## Computed volume per atom and Fermi velocity of crystals of two elements

The following table gives the volume per atom and Fermi velocity of 7 crystals of two elements. The values are results of r2SCAN+rVV10 calculations carried out in the unnamed code.

| crystal | structure | volume per atom (Å³) | mean Fermi velocity (×10⁵ m/s) |
|---|---|---|---|
| GaBi | rock salt | 25.68 | 12.628 |
| GaSb | rock salt | 23.30 | 11.726 |
| GaAs | rock salt | 18.68 | 9.305 |
| GaP | rock salt | 16.62 | 8.140 |
| Te2C | CdI2 type | 21.05 | 7.059 |
| CoGe2 | fluorite | 14.51 | 6.392 |
| Al2Co | antifluorite | 14.66 | 5.871 |

The volume per atom and the Fermi velocity broadly go together: crystals whose volume per atom is larger mostly have a higher Fermi velocity. The tendency fails for Te2C relative to GaAs: the volume per atom is larger for Te2C (21.05 Å³, as against 18.68 Å³), whereas the Fermi velocity is lower (7.059 ×10⁵ m/s, as against 9.305 ×10⁵ m/s). Averaged over the 4 crystals that contain gallium, the Fermi velocity is 10.450 ×10⁵ m/s, against 6.441 ×10⁵ m/s for the others.